The table lists degree of spin polarisation near the Fermi level, net spin moment per atom and density of states near the Fermi level for 16 crystals that contain germanium, calculated with r2SCAN in VASP 6.6.1. The column of mean atomic mass follows directly from each formula.

| crystal | structure | mean atomic mass (u) | degree of spin polarisation (%) | net moment per atom (μB) | DOS within 0.2 eV of the Fermi level (states/eV per atom) |
|---|---|---|---|---|---|
| Co4NiGe | P-6m2 | 61 | 63 | 1.16 | 0.965 |
| Co2PtGe | Heusler | 96 | 57 | 0.83 | 0.892 |
| Co2PdGe | Heusler | 74 | 56 | 0.78 | 0.835 |
| FeGe | P6_3/mmc | 64 | 48 | 1.24 | 0.810 |
| FeGe | P6/mmm | 64 | 1 | 1.15 | 0.519 |
| Co2SiGe | Pmma | 55 | 71 | 0.39 | 0.492 |
| FeGe | C2/m | 64 | 25 | 1.13 | 0.481 |
| TiCr2Ge6 | C222 | 65 | 7 | 0.44 | 0.429 |
| CoGe | P2_13 | 66 | 13 | 0.48 | 0.428 |
| Fe3Ge | Cu3Au type | 60 | 7 | 1.96 | 0.394 |
| MnAlGe | P4/nmm | 52 | 46 | 0.79 | 0.329 |
| MnCo2Ge | Heusler | 61 | 78 | 1.26 | 0.313 |
| Co2MoGe | Heusler | 72 | 97 | 1.00 | 0.305 |
| V2SiGe | Pmc2_1 | 51 | 4 | 0.50 | 0.270 |
| MnCoRhGe | F-43m | 72 | 71 | 1.26 | 0.269 |
| TiCo2Ge | Heusler | 60 | 100 | 0.50 | 0.205 |

For these crystals, degree of spin polarisation near the Fermi level and density of states near the Fermi level are not related in any evident way. Crystals that contain cobalt (9 of them) average 67 % in degree of spin polarisation near the Fermi level. The remaining crystals average 20 %.